# Maximum gap near the Fermi level and maximum atomic spin moment calculated for point defects in crystals that contain nickel

Listed below are 7 point defects in crystals that contain nickel together with their maximum gap near the Fermi level and maximum atomic spin moment. Each value comes from a calculation with HSE06 in the unnamed code. The structures used here come from an earlier relaxation with r2SCAN.

<table>
<tr><th>crystal</th><th>crystal structure</th><th>defect</th><th>max. gap near the Fermi level (eV)</th><th>max. spin moment of an atom (μB)</th></tr>
<tr><td>Ta2NiO6</td><td>P4_2/mnm</td><td>Al-doped, cell of 36 atoms</td><td>3.44</td><td>1.7</td></tr>
<tr><td>NiMoO4</td><td>P2/c</td><td>Fe-doped, cell of 24 atoms</td><td>1.21</td><td>3.5</td></tr>
<tr><td>Ni2SiO4</td><td>spinel</td><td>Cl-doped, cell of 28 atoms</td><td>3.59</td><td>1.7</td></tr>
<tr><td>TiNiO3</td><td>R-3</td><td>F-doped, cell of 40 atoms</td><td>3.10</td><td>1.7</td></tr>
<tr><td>Sr2NiTeO6</td><td>I4/m</td><td>K-doped, cell of 50 atoms</td><td>3.23</td><td>1.7</td></tr>
<tr><td>BaNiO2</td><td>Cmcm</td><td>Cu-doped, cell of 32 atoms</td><td>2.63</td><td>0.6</td></tr>
<tr><td>Mg6NiO8</td><td>Fm-3m</td><td>Mg vacancy, cell of 29 atoms</td><td>1.78</td><td>0.4</td></tr>
</table>

At the upper end of the maximum gap near the Fermi level values is Cl-doped Ni2SiO4, with 3.59 eV. At the lower end is Fe-doped NiMoO4, with 1.21 eV. The maximum gap near the Fermi level does not follow the maximum atomic spin moment in any clear way across this set.